We calculate the change in volume per atom and distance to the site's neighbours of 9 fluorine-doped crystals. We use GFN1-xTB and run the calculations in tblite 0.8.0. The table below shows the results.

```
crystal  crystal structure                     defect  change in volume (%)  mean distance to neighbours (Å)
BN             zinc blende  F-doped, cell of 32 atoms                 4.369                             1.82
IrRu3O8                R-3  F-doped, cell of 24 atoms                 1.223                             2.15
Ti8C5                 R-3m  F-doped, cell of 26 atoms                 0.690                             2.18
Ti2N              I4_1/amd  F-doped, cell of 30 atoms                 1.146                             2.20
Ti2O             CdI2 type  F-doped, cell of 27 atoms                 0.966                             2.21
Ti6CN5                C2/m  F-doped, cell of 24 atoms                 2.110                             2.23
TiC              rock salt  F-doped, cell of 54 atoms                 0.472                             2.24
Ti4C3N               Pm-3m  F-doped, cell of 32 atoms                 1.113                             2.26
TiO                  Pm-3m  F-doped, cell of 24 atoms                 2.305                             2.32
```

F-doped BN shows the smallest distance to the site's neighbours, 1.82 Å. F-doped TiO shows the largest, 2.32 Å. In this table the distance to the site's neighbours and the change in volume per atom show no clear relation. F-doped Ti6CN5 and F-doped TiC have nearly the same distance to the site's neighbours, 2.23 Å and 2.24 Å. Their change in volume per atom differs clearly: 2.110 % against 0.472 %.